## Results for films with (110) faces: electron affinity, surface energy, mean nearest-neighbour distance and minimum direct gap

For 10 films with (110) faces, the electron affinity, surface energy, mean nearest-neighbour distance and minimum direct gap were calculated with r2SCAN using GPAW, and the table gives the results.

```
crystal	crystal structure	film	electron affinity (eV)	surface energy (J/m²)	mean nearest-neighbour distance (Å)	minimum direct gap (eV)
RbBr(110)	rock salt	9.9 Å	1.24	0.23	3.374	4.5
NaBr(110)	rock salt	10.5 Å	1.80	0.33	2.908	4.4
SnSe(110)	rock salt	12.6 Å	3.80	0.17	2.773	0.8
LiCl(110)	rock salt	5.4 Å	1.34	0.44	2.493	5.3
GaAs(110)	zinc blende	10.2 Å	4.12	0.73	2.443	1.5
AlAs(110)	zinc blende	8.1 Å	4.13	0.85	2.431	2.1
Li2S(110)	antifluorite	6.0 Å	1.91	0.60	2.410	3.8
LiGaSe2(110)	I-42d	10.4 Å	3.47	0.46	2.405	2.8
ZnO(110)	zinc blende	9.7 Å	4.53	1.15	1.919	1.5
AlN(110)	zinc blende	7.8 Å	2.77	2.52	1.840	3.3
```

The largest mean nearest-neighbour distance in the table belongs to RbBr(110), at 3.374 Å, and the smallest to AlN(110), at 1.840 Å. In most pairs, the crystal with the higher surface energy has the smaller mean nearest-neighbour distance. GaAs(110) and LiGaSe2(110) run against this tendency: GaAs(110) has the higher surface energy (0.73 J/m² against 0.46 J/m²), yet its mean nearest-neighbour distance is larger, 2.443 Å against 2.405 Å.